This table gives calculated volume per atom and density for 8 crystals that contain chlorine. The method is PBE, and the program is VASP. Mean atomic masses are given by the formula of each crystal and are not results of the calculations.

<table>
<tr><th>crystal</th><th>structure</th><th>volume per atom (Å³)</th><th>mean atomic mass (u)</th><th>density (g/cm³)</th></tr>
<tr><td>ReCl</td><td>P4/nmm</td><td>16.07</td><td>111</td><td>11.45</td></tr>
<tr><td>Na2Cl3</td><td>P4/mmm</td><td>36.14</td><td>30</td><td>1.40</td></tr>
<tr><td>WH3Cl4</td><td>R3</td><td>25.13</td><td>41</td><td>2.71</td></tr>
<tr><td>Li4Cl</td><td>P-62m</td><td>27.31</td><td>13</td><td>0.77</td></tr>
<tr><td>Al2Cl</td><td>P4/mmm</td><td>21.67</td><td>30</td><td>2.28</td></tr>
<tr><td>InPtCl3</td><td>cubic perovskite</td><td>24.67</td><td>83</td><td>5.60</td></tr>
<tr><td>SiCl</td><td>Fd-3m</td><td>18.57</td><td>32</td><td>2.84</td></tr>
<tr><td>Si3Cl2</td><td>P6mm</td><td>22.70</td><td>31</td><td>2.27</td></tr>
</table>

Of all entries, Na2Cl3 shows the largest volume per atom and ReCl the smallest volume per atom. There is a tendency for the density to be lower in crystals whose volume per atom is larger. The tendency does not hold for WH3Cl4 and Si3Cl2. The volume per atom of WH3Cl4 is larger (25.13 Å³ against 22.70 Å³), but its density is higher (2.71 g/cm³ against 2.27 g/cm³). Although WH3Cl4 has the larger volume per atom, it is the denser of the two. Its heavier atoms, averaging 41 u against 31 u for Si3Cl2, are the reason.